Calculations with PBE in VASP provided the substitution energy, maximum atomic spin moment and change in volume per atom for the 7 point defects in crystals that contain zirconium in the following table.

| crystal | crystal structure | defect | substitution energy (eV) | max. spin moment of an atom (μB) | change in volume (%) |
|---|---|---|---|---|---|
| Mg2Zr3O8 | P6_3mc | Ta-doped, cell of 26 atoms | 2.70 | 0.41 | -0.73 |
| ZrNi5 | F-43m | Nb-doped, cell of 24 atoms | 0.70 | 0.04 | -1.26 |
| ZrHfSi2O8 | I-4 | In-doped, cell of 24 atoms | 6.13 | 0.09 | 6.26 |
| ZrMnO3 | R3c | In-doped, cell of 40 atoms | 1.77 | 4.36 | 1.81 |
| ZrHf3O8 | Pmm2 | V-doped, cell of 24 atoms | 4.10 | 0.93 | -0.49 |
| ZrTiPb2O6 | Pmm2 | P-doped, cell of 30 atoms | 5.11 | 0.28 | 8.07 |
| ZrHfTi2O8 | Imm2 | Nb-doped, cell of 36 atoms | 1.42 | 0.23 | 1.14 |

At 8.07 %, the change in volume per atom of P-doped ZrTiPb2O6 is the largest in the table, while Nb-doped ZrNi5 has the smallest, -1.26 %. There is a tendency for the substitution energy to be higher where the change in volume per atom is larger. This does not hold for In-doped ZrMnO3 and V-doped ZrHf3O8. The change in volume per atom of In-doped ZrMnO3 is larger (1.81 % against -0.49 %), while its substitution energy is lower (1.77 eV against 4.10 eV). A further exception is found for Nb-doped ZrHfTi2O8 and Ta-doped Mg2Zr3O8: Nb-doped ZrHfTi2O8 has the larger change in volume per atom (1.14 % against -0.73 %), yet its substitution energy is lower, at 1.42 eV compared with 2.70 eV for Ta-doped Mg2Zr3O8.